Crystals that contain scandium, band gaps from calculation

Calculations with HSE06 in the unnamed plane-wave code give the band gaps of the 9 crystals that contain scandium shown in the table. The crystal structures were relaxed beforehand with PBEsol. Unlike the other quantities, the mean atomic mass is taken from the formula rather than calculated.

| crystal | band gap (eV) | mean atomic mass (u) |
|---|---|---|
| ScRh3C (Pm-3m) | 0.0 | 73.1 |
| ScHfN2 (P4/mmm) | 0.0 | 62.9 |
| Sc2ReO5 (P4/n) | 1.4 | 44.5 |
| YSc2InN4 (I4/mmm) | 1.6 | 43.7 |
| Sc4InN5 (I4/m) | 2.0 | 36.5 |
| CuScO2 (R3m) | 1.2 | 35.1 |
| Sc3GaN4 (C2/c) | 1.8 | 32.6 |
| ScAlN2 (P4/mmm) | 1.8 | 25.0 |
| ScAlO3 (R3c) | 6.7 | 24.0 |

Crystals that contain oxygen, 3 in number, average a band gap of 3.1 eV, the others 1.2 eV. Crystals with a higher mean atomic mass generally have a smaller band gap. The tendency does not hold for YSc2InN4 and CuScO2: the mean atomic mass of YSc2InN4 is higher (43.7 u against 35.1 u), while its band gap is larger (1.6 eV against 1.2 eV).